The table lists the mean nearest-neighbour distance, density and formation energy of 16 crystals of space group C2/c, calculated with MACE-MPA-0 in MACE 0.3.16. No calculation enters the mean atomic mass, which is fixed by the chemical formula.

| crystal | mean nearest-neighbour distance (Å) | mean atomic mass (u) | density (g/cm³) | formation energy (eV/atom) |
|---|---|---|---|---|
| ZrTa2C3 | 2.2389 | 81.53 | 11.56 | −0.7642 |
| Pb3TeSe2 | 3.1237 | 151.19 | 7.84 | −0.5149 |
| LiBiO3 | 2.1054 | 52.78 | 6.24 | −1.3358 |
| Sr2ScTaO6 | 2.1422 | 49.71 | 6.12 | −3.3653 |
| CsBiO2 | 2.3391 | 93.47 | 5.90 | −1.4816 |
| SiGe2SnO8 | 1.8576 | 35.00 | 5.85 | −1.9846 |
| Sr2MgPd2 | 2.9388 | 82.48 | 5.18 | −0.5997 |
| SnO2 | 1.9870 | 50.24 | 4.91 | −1.5571 |
| BaNaCuO2 | 2.0899 | 51.17 | 4.74 | −1.6300 |
| Li2PdO2 | 2.0030 | 30.46 | 4.60 | −1.1896 |
| NaSbO2 | 2.0812 | 44.19 | 4.56 | −1.6548 |
| NaMgAlSe3 | 2.4873 | 51.87 | 3.39 | −0.9043 |
| NaScSi2O6 | 1.7538 | 22.01 | 3.08 | −3.0648 |
| CO2 | 1.3814 | 14.67 | 3.02 | −0.9416 |
| Na2GeO2 | 2.0391 | 30.12 | 2.92 | −1.3854 |
| K2GeO3 | 2.0641 | 33.14 | 2.74 | −1.7307 |

Of the crystals in the table, Pb3TeSe2 has the largest mean nearest-neighbour distance (3.1237 Å) and CO2 the smallest mean nearest-neighbour distance (1.3814 Å). Crystals with a higher mean atomic mass tend to have a larger mean nearest-neighbour distance as well. Compared with Na2GeO2, SiGe2SnO8 has a higher mean atomic mass (35.00 u against 30.12 u) but a smaller mean nearest-neighbour distance (1.8576 Å against 2.0391 Å), contrary to the trend. ZrTa2C3 and Sr2MgPd2 have nearly the same mean atomic mass (81.53 u and 82.48 u) but clearly different values of the mean nearest-neighbour distance (2.2389 Å and 2.9388 Å).